For 8 crystals that contain arsenic, the electronic permittivity and mean nearest-neighbour distance below were calculated with r2SCAN+D4 in the unnamed plane-wave code. The column for mean atomic mass is derived from the formula alone.

\begin{tabular}{lrrrr}
\hline
crystal & structure & mean atomic mass (u) & electronic relative permittivity & mean nearest-neighbour distance (Å) \\
\hline
RbAsF6 & R-3 & 34.3 & 1.990 & 1.89 \\
Li4AsH & I4\_1/a & 17.3 & 6.082 & 1.99 \\
Al3BAs4 & P-43m & 48.9 & 9.336 & 2.26 \\
Al4GaAsP4 & R3m & 37.6 & 7.877 & 2.37 \\
Al4AsP3 & Amm2 & 34.5 & 7.521 & 2.37 \\
AlGa3As2P2 & Cm & 56.0 & 9.580 & 2.38 \\
MgBe2As2 & P-3m1 & 38.4 & 9.366 & 2.38 \\
AlAs & zinc blende & 51.0 & 8.173 & 2.45 \\
\hline
\end{tabular}

The electronic permittivity is highest for AlGa3As2P2 (9.580) and lowest for RbAsF6 (1.990). Where the electronic permittivity is higher, the mean atomic mass is mostly higher as well. Compare MgBe2As2 and AlAs: the electronic permittivity is 9.366 against 8.173, the mean atomic mass 38.4 u against 51.0 u, so MgBe2As2 combines a higher electronic permittivity with a mean atomic mass that is lower. The 5 crystals that contain aluminium have a mean electronic permittivity of 8.497, the others one of 5.813.